Table of formation energies for crystals that contain phosphorus

This table holds calculated values, not measured ones: the formation energies of 10 crystals that contain phosphorus, obtained with PBE in Quantum ESPRESSO. The column for mean atomic mass needs no calculation. It follows from the formula of each crystal.

```
crystal      structure  mean atomic mass (u)  formation energy (eV/atom)
Al3GaP2N2       Cmc2_1                 30.08                      -0.694
HfTiSbP          P-6m2                 94.77                      -0.951
AlGa2P3             R3                 43.23                      -0.490
AlGa3As2P2  I2_12_12_1                 55.99                      -0.424
Sc2Zn2P2C        P-6m2                 42.09                      -0.526
TaNbP2           P-6m2                 83.95                      -0.717
B2PN                Cm                 16.65                      -0.277
K4SbP2            Cmcm                 48.59                      -0.367
La4PS3           Pm-3m                 85.35                      -2.061
BaPSe3          P2_1/c                 81.04                      -1.031
```

- The highest formation energy in the table belongs to B2PN, at -0.277 eV/atom, and the lowest to La4PS3, at -2.061 eV/atom.
- A higher formation energy usually goes with a lower mean atomic mass here.
- The tendency does not hold for AlGa3As2P2 and Al3GaP2N2. The formation energy of AlGa3As2P2 is -0.424 eV/atom and that of Al3GaP2N2 is -0.694 eV/atom, but the mean atomic mass of AlGa3As2P2, 55.99 u, is higher than the 30.08 u of Al3GaP2N2.
- The tendency is likewise broken by K4SbP2 and Sc2Zn2P2C: the formation energy is higher for K4SbP2 (-0.367 eV/atom) than for Sc2Zn2P2C (-0.526 eV/atom), but the mean atomic mass is higher for K4SbP2 (48.59 u) than for Sc2Zn2P2C (42.09 u).